Density of states near the Fermi level and outward shift of the neighbours for a set of hafnium vacancies

This table collects calculated density of states near the Fermi level and outward shift of the neighbours for 11 hafnium vacancies. The calculations were carried out in the unnamed code with PBEsol.

| crystal | crystal structure | defect | DOS within 0.4 eV of the Fermi level (states/eV per atom) | mean outward shift of neighbours (Å) |
|---|---|---|---|---|
| Hf2Mn | Fd-3m | Hf vacancy (6-fold site), cell of 23 atoms | 1.0 | −0.13 |
| HfCr2 | P6_3/mmc | Hf vacancy, cell of 35 atoms | 1.1 | −0.01 |
| ZrHf3Mo8 | R3m | Hf vacancy (next to 3 Hf, 12 Mo and 1 Zr), cell of 35 atoms | 0.7 | −0.01 |
| HfW2 | cubic Laves | Hf vacancy, cell of 23 atoms | 0.7 | 0.00 |
| Hf2Au | I4/mmm | Hf vacancy, −0.75% biaxial strain in the (001) plane, cell of 26 atoms | 0.6 | 0.00 |
| ZrHfTi2N2 | Cmmm | Hf vacancy, cell of 23 atoms | 0.6 | 0.04 |
| HfTiN2 | C2 | Hf vacancy (site 3 of 3), cell of 35 atoms | 0.3 | 0.05 |
| Hf2CN | R-3m | Hf vacancy, cell of 51 atoms | 0.2 | 0.10 |
| Hf3CN2 | Immm | Hf vacancy (site 2 of 2), cell of 29 atoms | 0.2 | 0.10 |
| Hf4BN3 | Pm-3m | Hf vacancy (next to 6 N), cell of 31 atoms | 0.2 | 0.11 |
| Zr3Hf2N5 | C2/m | Hf vacancy, cell of 29 atoms | 0.3 | 0.11 |

There is a general tendency for the outward shift of the neighbours to be smaller where the density of states near the Fermi level is higher. The Hf vacancy in Zr3Hf2N5 and the Hf vacancy in Hf2CN are a case where the tendency fails, since the Hf vacancy in Zr3Hf2N5 has the higher density of states near the Fermi level (0.3 states/eV per atom compared with 0.2 states/eV per atom) but an outward shift of the neighbours that is larger (0.11 Å compared with 0.10 Å).